### Table of lattice parameter b and lattice parameter c for crystals of space group Pbca

I calculated lattice parameter b and lattice parameter c for 6 crystals of space group Pbca with LDA, using VASP 6.6.1. The results are collected in the table below.

```
crystal   b (Å)   c (Å)
CdSb     8.1576  8.4689
HgSb     8.1023  8.3975
MgSb     8.3955  8.3747
ZnSb     7.5881  7.9907
SnSe2    6.8105  7.2158
PdS2     5.5286  6.9779
```

Of all the crystals, CdSb has the largest lattice parameter c, at 8.4689 Å, and PdS2 has the smallest, at 6.9779 Å. Crystals with a larger lattice parameter c mostly have a larger lattice parameter b as well. CdSb and MgSb are an exception. CdSb has the larger lattice parameter c (8.4689 Å against 8.3747 Å). Yet its lattice parameter b is smaller, at 8.1576 Å against 8.3955 Å. When only one element is replaced by the next heavier one in its group, the lattice parameter c does not change in one direction: ZnSb 7.9907 Å, CdSb 8.4689 Å, HgSb 8.3975 Å.